## Surface energy, mean nearest-neighbour distance and density of states near the Fermi level for a set of films with (110) faces

The surface energy, mean nearest-neighbour distance and density of states near the Fermi level of 17 films with (110) faces are collected here. Each value is the result of a calculation with PBEsol in VASP.

| crystal | crystal structure | film | surface energy (J/m²) | mean nearest-neighbour distance (Å) | DOS within 0.2 eV of the Fermi level (states/eV per atom) |
|---|---|---|---|---|---|
| Ca(110) | fcc | 13.5 Å | 0.598 | 3.7878 | 1.39 |
| Ta(110) | bcc | 11.6 Å | 2.602 | 2.7792 | 1.35 |
| RhPb(110) | CsCl type | 9.4 Å | 0.464 | 2.7669 | 0.81 |
| TiAg(110) | P4/nmm | 4.1 Å | 1.733 | 2.7245 | 1.28 |
| LaZn2(110) | Imma | 3.9 Å | 1.220 | 2.7113 | 1.30 |
| MnCoSn2(110) | Heusler | 4.4 Å | 0.551 | 2.7046 | 0.88 |
| W(110) | bcc | 17.9 Å | 3.537 | 2.6997 | 0.60 |
| LaPtGe(110) | I4_1md | 7.5 Å | 1.148 | 2.6431 | 0.73 |
| ZrCo2Sn(110) | Heusler | 8.8 Å | 1.780 | 2.5585 | 0.75 |
| Ga2RhRu(110) | Heusler | 10.6 Å | 1.907 | 2.5514 | 0.48 |
| KMnFeAs2(110) | Cmme | 4.9 Å | 1.040 | 2.4467 | 0.66 |
| CoGe(110) | CsCl type | 6.1 Å | 0.847 | 2.4289 | 0.75 |
| FeCoNi2(110) | Pmmm | 8.0 Å | 2.412 | 2.4064 | 0.94 |
| FeSi(110) | CsCl type | 17.4 Å | 1.985 | 2.3329 | 0.33 |
| HfC(110) | rock salt | 9.8 Å | 3.913 | 2.2129 | 0.32 |
| NbC(110) | rock salt | 9.4 Å | 3.333 | 2.1581 | 0.42 |
| TiVCN(110) | P4/mmm | 6.2 Å | 1.586 | 2.0177 | 0.64 |

There is a broad trend in the table. A higher density of states near the Fermi level tends to go with a larger mean nearest-neighbour distance, though not in every case. FeCoNi2(110) and W(110) go against this. Although FeCoNi2(110) has the higher density of states near the Fermi level of the two (0.94 states/eV per atom and 0.60 states/eV per atom), its mean nearest-neighbour distance of 2.4064 Å is smaller than the 2.6997 Å of W(110).

Crystals that contain carbon, 3 in all, average 0.46 states/eV per atom in density of states near the Fermi level, against 0.88 states/eV per atom for the rest. Ca(110) has the highest density of states near the Fermi level in the table, 1.39 states/eV per atom. The lowest density of states near the Fermi level belongs to HfC(110), at 0.32 states/eV per atom.